For 18 crystals that contain strontium, the elastic constant C44, bulk modulus and mean nearest-neighbour distance were calculated with SevenNet-0, using SevenNet, and are given below.

<table>
<tr><th>crystal</th><th>structure</th><th>C44 (GPa)</th><th>bulk modulus (GPa)</th><th>mean nearest-neighbour distance (Å)</th></tr>
<tr><td>CsSrH3</td><td>cubic perovskite</td><td>10.3</td><td>21</td><td>2.66</td></tr>
<tr><td>SrZrNi2Sb2</td><td>R3m</td><td>24.2</td><td>64</td><td>2.67</td></tr>
<tr><td>Sr2InPO6</td><td>Fm-3m</td><td>96.8</td><td>156</td><td>1.99</td></tr>
<tr><td>SrAgSCl</td><td>P4/nmm</td><td>4.0</td><td>39</td><td>2.81</td></tr>
<tr><td>Sr2ScTaO6</td><td>P4/mmm</td><td>62.9</td><td>149</td><td>2.15</td></tr>
<tr><td>SrCaCo2O4</td><td>I4/mmm</td><td>33.6</td><td>92</td><td>2.13</td></tr>
<tr><td>Sr3PbF8</td><td>Pm-3m</td><td>25.4</td><td>63</td><td>2.54</td></tr>
<tr><td>BaSr2Nb3O9</td><td>P-3m1</td><td>85.4</td><td>171</td><td>2.22</td></tr>
<tr><td>Sr2GaAuO4</td><td>P4/mmm</td><td>32.6</td><td>100</td><td>2.25</td></tr>
<tr><td>SrGeO3</td><td>cubic perovskite</td><td>124.8</td><td>162</td><td>2.09</td></tr>
<tr><td>Sr3InO</td><td>Pm-3m</td><td>27.4</td><td>48</td><td>2.82</td></tr>
<tr><td>Sr2Pt3O8</td><td>R-3m</td><td>34.4</td><td>123</td><td>2.11</td></tr>
<tr><td>SrSnSO2</td><td>P4/mmm</td><td>33.6</td><td>105</td><td>2.34</td></tr>
<tr><td>Sr2TiMnO6</td><td>Fm-3m</td><td>85.2</td><td>130</td><td>2.10</td></tr>
<tr><td>BaSrGe2O6</td><td>P4/mmm</td><td>121.1</td><td>151</td><td>2.11</td></tr>
<tr><td>SrZrS2F2</td><td>P4mm</td><td>35.3</td><td>100</td><td>2.51</td></tr>
<tr><td>SrNbRu2O6</td><td>Fm-3m</td><td>15.5</td><td>192</td><td>2.11</td></tr>
<tr><td>Sr2Ge</td><td>P6_3/mmc</td><td>14.2</td><td>29</td><td>3.33</td></tr>
</table>

Of the crystals in the table, SrGeO3 had the highest elastic constant C44, at 124.8 GPa, and SrAgSCl the lowest, at 4.0 GPa. In most cases, a higher elastic constant C44 went with a smaller mean nearest-neighbour distance. SrZrS2F2 and SrNbRu2O6 went against this. With an elastic constant C44 of 35.3 GPa, SrZrS2F2 exceeded SrNbRu2O6, at 15.5 GPa, yet the mean nearest-neighbour distance of SrZrS2F2 was 2.51 Å and thus larger than the 2.11 Å of SrNbRu2O6.